## The distance to the site's neighbours and change in volume per atom of selenium-doped crystals that contain arsenic

This section records the distance to the site's neighbours and change in volume per atom calculated for 9 selenium-doped crystals that contain arsenic. All values came from CHGNet 0.3.0 calculations carried out in the chgnet package.

\begin{tabular}{lrrrr}
\hline
crystal & crystal structure & defect & mean distance to neighbours (Å) & change in volume (\%) \\
\hline
Al3Sb2As & P3m1 & Se-doped, cell of 36 atoms & 2.65 & -0.92 \\
In5Sb3As2 & R3m & Se-doped, cell of 30 atoms & 2.81 & -0.90 \\
GaInAs2 & P3m1 & Se-doped, cell of 36 atoms & 2.72 & 0.23 \\
Ga3AsP2 & Cm & Se-doped, cell of 36 atoms & 2.58 & 0.25 \\
Al2AsP & R3m & Se-doped, cell of 32 atoms & 2.60 & 0.63 \\
In6As5P & Pm & Se-doped, cell of 24 atoms & 2.81 & 0.86 \\
Al3SbAsP & P3m1 & Se-doped, cell of 24 atoms & 2.63 & 1.19 \\
In7As4P3 & R3 & Se-doped, cell of 28 atoms & 2.81 & 1.62 \\
In3AsP2 & P3m1 & Se-doped, cell of 24 atoms & 2.79 & 1.75 \\
\hline
\end{tabular}

The change in volume per atom ranged from −0.92 % for Se-doped Al3Sb2As to 1.75 % for Se-doped In3AsP2. The values did not reveal any clear connection between the distance to the site's neighbours and the change in volume per atom. Splitting the table gave a mean change in volume per atom of 1.05 % for the 6 crystals that contain phosphorus and of −0.53 % for the others.